In this exercise we look at 8 crystals of space group Pmn2_1. Their density, formation energy, mean nearest-neighbour distance and density of states near the Fermi level were calculated with PBEsol, using GPAW, and are listed in the table.

| crystal | density (g/cm³) | formation energy (eV/atom) | mean nearest-neighbour distance (Å) | DOS within 0.2 eV of the Fermi level (states/eV per atom) |
|---|---|---|---|---|
| ZrHfSiGe | 8.76 | −0.88 | 2.62 | 0.2 |
| TiPdGe2 | 7.95 | −0.45 | 2.57 | 0.4 |
| Al2CoCu | 5.96 | −0.33 | 2.47 | 0.5 |
| ZnCuSi2 | 5.25 | 0.18 | 2.42 | 0.4 |
| NbMnSi2 | 6.37 | −0.48 | 2.41 | 0.6 |
| CuSbS2 | 5.12 | −0.22 | 2.40 | 0.1 |
| CoNiSiGe | 7.37 | −0.47 | 2.29 | 0.3 |
| Mn2GaB | 7.17 | −0.06 | 2.11 | 0.6 |

ZrHfSiGe has the highest density in the table, 8.76 g/cm³, and CuSbS2 the lowest, 5.12 g/cm³. On the whole, the density is lower where the formation energy is higher. Against this tendency, TiPdGe2 has a higher formation energy than NbMnSi2 (−0.45 eV/atom against −0.48 eV/atom) and still a higher density (7.95 g/cm³ against 6.37 g/cm³). Grouping the crystals helps here: the 3 that contain copper have a mean density of 5.44 g/cm³, the rest a mean of 7.52 g/cm³.